**Density of states near the Fermi level, mean nearest-neighbour distance and formation energy in crystals of space group P3m1 that contain phosphorus**

Calculated with PBEsol in VASP: density of states near the Fermi level, mean nearest-neighbour distance and formation energy of 8 crystals of space group P3m1 that contain phosphorus. Mean atomic masses come from the formulas, not from the calculations.

| crystal | DOS within 0.2 eV of the Fermi level (states/eV per atom) | mean nearest-neighbour distance (Å) | formation energy (eV/atom) | mean atomic mass (u) |
|---|---|---|---|---|
| EuZn2BiP | 0.448 | 2.6091 | -0.460 | 105 |
| Ni2PBr | 0.988 | 2.1891 | -0.061 | 57 |
| BAsPN | 0.410 | 1.7736 | 0.222 | 33 |
| Ni3Si5P | 0.313 | 2.3294 | -0.391 | 39 |
| AlSb2P3 | 0.192 | 2.4757 | 0.064 | 61 |
| InB3P2N2 | 0.098 | 1.8313 | -0.089 | 30 |
| Al3BSbP3 | 0.162 | 2.3115 | -0.082 | 38 |
| SrMgCuP2 | 0.467 | 2.5758 | -0.651 | 47 |

BAsPN has the highest formation energy in the table, 0.222 eV/atom. SrMgCuP2 has the lowest, -0.651 eV/atom. As a rule, where the formation energy is higher, the mean nearest-neighbour distance is smaller. AlSb2P3 and InB3P2N2 go against this. AlSb2P3 has the higher formation energy (0.064 eV/atom against -0.089 eV/atom), yet its mean nearest-neighbour distance is larger: 2.4757 Å against 1.8313 Å. Split the table into the 3 crystals that contain boron and the rest. The mean formation energy is 0.017 eV/atom in the first group and -0.300 eV/atom in the second.